# Results for point defects in crystals that contain silicon: density of states near the Fermi level, distance to the site's neighbours and change in volume per atom

This table holds the density of states near the Fermi level, distance to the site's neighbours and change in volume per atom of 11 point defects in crystals that contain silicon. All values were computed in VASP at the r2SCAN level.

| crystal | crystal structure | defect | DOS within 0.4 eV of the Fermi level (states/eV per atom) | mean distance to neighbours (Å) | change in volume (%) |
|---|---|---|---|---|---|
| Zr2TiPdSi4 | Pm | 12.5% Ge | 0.41 | 2.859 | 1.00 |
| Ti2TaNbSi4 | Pmmm | Al-doped, cell of 32 atoms | 0.47 | 2.773 | 0.59 |
| SiGeSn2 | P3m1 | 25% Bi | 0.34 | 2.963 | 4.32 |
| Co3Si | P6_3/mmc | Ga-doped, cell of 24 atoms | 0.94 | 2.497 | 5.47 |
| TaSiC2 | P6_3mc | Ga-doped, cell of 32 atoms | 0.29 | 2.055 | 1.11 |
| LaRu2Si2 | I4/mmm | Sb-doped, cell of 25 atoms | 0.44 | 2.567 | 2.36 |
| PtSi | Pnma | 6.25% Zr | 0.28 | 2.767 | 1.40 |
| Pt2Si | P-62m | 16.7% Ni | 0.27 | 2.722 | -2.93 |
| NiSi | P2_13 | 25% Ga | 0.29 | 2.435 | 1.81 |
| SiGe2C | R3m | 12.5% Ga | 0.10 | 2.275 | 0.11 |
| TaW3Si7Ge | Cm | 16.7% Ti | 0.22 | 2.635 | 0.52 |

The density of states near the Fermi level and the change in volume per atom tend to go together. A higher density of states near the Fermi level usually comes with a larger change in volume per atom. Compare Al-doped Ti2TaNbSi4 and NiSi with 25% Ga: the density of states near the Fermi level is 0.47 states/eV per atom for Al-doped Ti2TaNbSi4 and 0.29 states/eV per atom for NiSi with 25% Ga, while the change in volume per atom is 0.59 % and 1.81 %. So here the higher density of states near the Fermi level goes with the smaller change in volume per atom.